This data set holds 15 films with (001) faces that contain germanium with their surface energy, work function and density of states near the Fermi level, all calculated with PBEsol using VASP 6.6.1.

| crystal | crystal structure | film | surface energy (J/m²) | work function (eV) | DOS within 0.2 eV of the Fermi level (states/eV per atom) |
|---|---|---|---|---|---|
| W3Si4Ge2(001) | C2/m | 18.0 Å | 2.924 | 4.156 | 0.40 |
| HfTa2Si4Ge2(001) | C222 | 13.4 Å | 2.692 | 4.316 | 0.49 |
| Ta3Si5Ge(001) | C2 | 13.2 Å | 2.616 | 4.288 | 0.64 |
| MoGe2(001) | Pnma | 12.8 Å | 2.432 | 4.022 | 0.37 |
| Ta3Si2Ge4(001) | C2 | 20.0 Å | 2.264 | 4.372 | 0.54 |
| WSiGe(001) | Cmcm | 6.9 Å | 2.160 | 4.434 | 0.67 |
| CoRuSiGe(001) | P2_1 | 14.1 Å | 2.125 | 4.685 | 0.67 |
| HfCuGe(001) | I4/mmm | 20.0 Å | 1.947 | 3.473 | 0.38 |
| TaGe2(001) | Fddd | 6.7 Å | 1.921 | 4.427 | 0.95 |
| RhGe(001) | Pnma | 9.7 Å | 1.815 | 4.615 | 0.54 |
| CrAl2FeGe2(001) | P-4m2 | 11.5 Å | 1.536 | 4.447 | 0.65 |
| HfGe2(001) | Cmcm | 5.6 Å | 1.530 | 4.294 | 0.48 |
| CoNiSiGe(001) | P2_1 | 4.5 Å | 1.396 | 4.621 | 0.73 |
| CoPdGe2(001) | P2_1 | 9.7 Å | 0.869 | 4.539 | 0.48 |
| LiGe(001) | I4_1/amd | 17.1 Å | 0.512 | 3.347 | 0.21 |

The highest density of states near the Fermi level in the table belonged to TaGe2(001) (0.95 states/eV per atom), the lowest to LiGe(001) (0.21 states/eV per atom). Where the density of states near the Fermi level was higher, the work function was mostly larger too. Ta3Si5Ge(001) and CoPdGe2(001) did not fit this. The density of states near the Fermi level of Ta3Si5Ge(001) was higher (0.64 states/eV per atom against 0.48 states/eV per atom), but its work function, 4.288 eV, was smaller than the 4.539 eV of CoPdGe2(001).